Volume per atom, density and formation energy in a set of crystals of two elements

For 13 crystals of two elements, the volume per atom, density and formation energy were calculated with PET-OMat-S using UPET, and the results are given below.

```
crystal    structure  volume per atom (Å³)  density (g/cm³)  formation energy (eV/atom)
YCu             Pnma                21.514              5.9                       -0.27
BN       zinc blende                 5.941              3.5                       -1.27
TiGa3     Cu3Au type                16.007              6.7                       -0.32
ZnCu2         I4/mmm                12.559              8.5                       -0.06
Fe3Ge          Fm-3m                11.568              8.6                       -0.10
Au3Pt4           R3m                16.503             19.7                        0.01
W2Mo            Immm                16.409             15.6                        0.37
Ti3Pt          Pm-3n                16.009              8.8                       -0.66
IrW           P4/mmm                15.183             20.6                       -0.28
LaZn2    cubic Laves                21.333              7.0                       -0.33
TlSe     zinc blende                38.271              6.1                       -0.19
V3Ge      Cu3Au type                13.672              6.8                       -0.22
TiNi            Cmcm                13.729              6.4                       -0.40
```

Among these crystals, the volume per atom is largest for TlSe (38.271 Å³) and smallest for BN (5.941 Å³). In this table, the formation energy and the volume per atom show no clear relation.